We calculated the volume per atom and density for 13 crystals that contain tin using SCAN in GPAW, and the results are gathered in the table.

```
crystal     structure  volume per atom (Å³)  density (g/cm³)
CsKSnH6O6          R3                11.619             3.74
SnO2         P4_2/mnm                11.979             6.96
MgCdSn2O6          R3                11.996             6.51
SiSnC2          P-4m2                12.916             5.49
Mg2Cu2SnSb      P-4m2                19.270             5.98
Si7Sn           P-43m                21.588             3.03
Si3Sn           P-4m2                23.243             3.63
Si6SnPb         P-42m                23.600             4.35
SnS         rock salt                24.424             5.13
GeSnSe2        P4/mmm                24.632             5.89
Si3Sn5          P-43m                28.788             4.89
SnBi        rock salt                30.952             8.79
SnTe        rock salt                31.671             6.46
```

Knowing the density of a crystal here tells you little about its volume per atom, because the two do not track each other in any clear way. Density is the mean atomic mass divided by the volume per atom. With the mass in u and the volume in Å³, multiplying by 1.6605 gives g/cm³. The highest density in the table belongs to SnBi, at 8.79 g/cm³. At the other end, Si7Sn has the lowest density, at 3.03 g/cm³. A mean density of 4.28 g/cm³ is found for the 5 crystals that contain silicon, against 6.18 g/cm³ for the remaining ones. MgCdSn2O6 and SnTe are almost equal in density, at 6.51 g/cm³ and 6.46 g/cm³. In volume per atom they are clearly apart, at 11.996 Å³ and 31.671 Å³.